We calculated the elastic constant C33 and lattice parameter c of 7 crystals of the WC type. The method was PBE. The program was Quantum ESPRESSO 7.5. The results are collected in the table below.

```
crystal  C33 (GPa)   c (Å)
TiAl           221  4.6444
NbAs           328  3.4905
NbP            388  3.3383
WN             690  2.9121
NbN            763  2.8811
MoN            732  2.8484
VN             896  2.6455
```

There is a tendency in the table. Crystals with a larger lattice parameter c generally show a lower elastic constant C33. It holds for most crystals, but not necessarily for all. Be careful with this trend. For NbN, the lattice parameter c is 2.8811 Å and the elastic constant C33 is 763 GPa. For MoN, the lattice parameter c is 2.8484 Å and the elastic constant C33 is 732 GPa. Here the larger lattice parameter c comes with an elastic constant C33 that is higher. Let us start with the elastic constant C33. VN has the highest elastic constant C33 in the table, at 896 GPa. TiAl has the lowest, at 221 GPa. Follow the elastic constant C33 along NbN 763 GPa, NbP 388 GPa, NbAs 328 GPa. It decreases each time the changing element moves one row down its group.